The following 6 crystals of space group Pnma that contain germanium are shown with mean nearest-neighbour distance and lattice parameter c. The calculations used PBE and were run in the unnamed code.

```
crystal  mean nearest-neighbour distance (Å)  c (Å)
NiGe                                    2.35   5.84
PdGe                                    2.52   6.32
SrCaGe                                  3.14   9.18
TiNiGe                                  2.46   7.17
TiSiGe                                  2.68   8.58
PtGe                                    2.51   6.17
```

Most pairs of crystals follow one pattern. The one with the larger lattice parameter c also has the larger mean nearest-neighbour distance. An exception is TiNiGe. It has a larger lattice parameter c than PdGe (7.17 Å and 6.32 Å), yet a smaller mean nearest-neighbour distance (2.46 Å and 2.52 Å). The series NiGe 2.35 Å, PdGe 2.52 Å, PtGe 2.51 Å changes one element down a group. The mean nearest-neighbour distance neither rises nor falls all the way.